### Crystals of space group P4/mmm that contain silicon: formation energy, density and mean nearest-neighbour distance

This table gives calculated formation energy, density and mean nearest-neighbour distance for 9 crystals of space group P4/mmm that contain silicon. All values come from LDA calculations that we run in SIESTA.

```
crystal     formation energy (eV/atom)  density (g/cm³)  mean nearest-neighbour distance (Å)
NbMoSi4                        -0.5758              6.1                                2.616
Co2NiRuSi8                     -0.4947              5.3                                2.307
Mn2AuSi                        -0.0646             11.2                                2.486
NiSi                           -0.4012              6.7                                2.433
InAg6Si                         0.0309              9.9                                2.817
Co2PtRuSi8                     -0.5019              6.5                                2.322
CoNiSi4                        -0.5559              5.1                                2.289
Co2PdRuSi8                     -0.4638              5.6                                2.317
Ni3RuSi8                       -0.4493              5.2                                2.326
```

The density and the mean nearest-neighbour distance mostly rise together: a higher density usually comes with a larger mean nearest-neighbour distance. Compared with NbMoSi4, NiSi goes against the trend. It has a higher density, 6.7 g/cm³ instead of 6.1 g/cm³, and still its mean nearest-neighbour distance of 2.433 Å is smaller than the 2.616 Å of NbMoSi4.

Likewise, Co2PdRuSi8 does not follow the tendency when we compare it with Ni3RuSi8. Its density is higher, 5.6 g/cm³ against 5.2 g/cm³, but its mean nearest-neighbour distance is smaller, 2.317 Å against 2.326 Å. We see a steady rise of the density along Co2NiRuSi8 5.3 g/cm³, Co2PdRuSi8 5.6 g/cm³, Co2PtRuSi8 6.5 g/cm³, where each step swaps one element for the next heavier member of its group.